Computed lattice parameter c and elastic constant C44 of crystals with the wurtzite structure

We run the unnamed code with PBE on 11 crystals with the wurtzite structure and report their calculated lattice parameter c and elastic constant C44 in the table.

| crystal | c (Å) | C44 (GPa) |
|---|---|---|
| SiGe | 6.511 | 45 |
| WN | 6.444 | 59 |
| AlN | 5.018 | 111 |
| AlSb | 7.227 | 23 |
| GaP | 6.395 | 42 |
| WC | 5.998 | 38 |
| ZnTe | 7.172 | 18 |
| AlAs | 6.643 | 32 |
| TaN | 6.103 | 53 |
| AlP | 6.382 | 38 |
| GeSn | 7.206 | 24 |

The table places AlN at the top in elastic constant C44, with 111 GPa, and ZnTe at the bottom, with 18 GPa. Where the elastic constant C44 is higher, the lattice parameter c is usually smaller. WN and WC run against this tendency: WN has the higher elastic constant C44 of the two (59 GPa against 38 GPa), yet its lattice parameter c, 6.444 Å, is larger than that of WC, 5.998 Å. The tendency also fails for SiGe and AlP. Here SiGe reaches 45 GPa in elastic constant C44 against 38 GPa for AlP, so its elastic constant C44 is higher, yet its lattice parameter c is larger, with 6.511 Å against 6.382 Å. The 3 crystals that contain nitrogen have a mean elastic constant C44 of 74 GPa, the others one of 32 GPa. Along the series AlN 111 GPa, AlP 38 GPa, AlAs 32 GPa, AlSb 23 GPa, the elastic constant C44 falls at each step down the group.